The effective electron mass, mean nearest-neighbour distance and minimum direct gap given here for 6 crystals that contain zirconium are results of BLYP calculations carried out with SIESTA 5.4.2.

| crystal | structure | electron mass (mₑ) | mean nearest-neighbour distance (Å) | minimum direct gap (eV) |
|---|---|---|---|---|
| MgZrN2 | P3m1 | 0.9 | 2.125 | 3.0 |
| ZrHfPb2O6 | P4mm | 0.3 | 2.175 | 2.7 |
| ZrSnPb2O6 | P4mm | 0.5 | 2.191 | 2.1 |
| ZrGeO4 | P-4m2 | 0.2 | 1.991 | 0.6 |
| SrZrO3 | I4/mcm | 0.7 | 2.232 | 3.6 |
| Zr4SeS7 | R3m | 0.3 | 2.615 | 0.4 |

The largest mean nearest-neighbour distance in the table is found for Zr4SeS7 (2.615 Å), the smallest for ZrGeO4 (1.991 Å). No systematic connection between the mean nearest-neighbour distance and the effective electron mass can be made out from the values listed.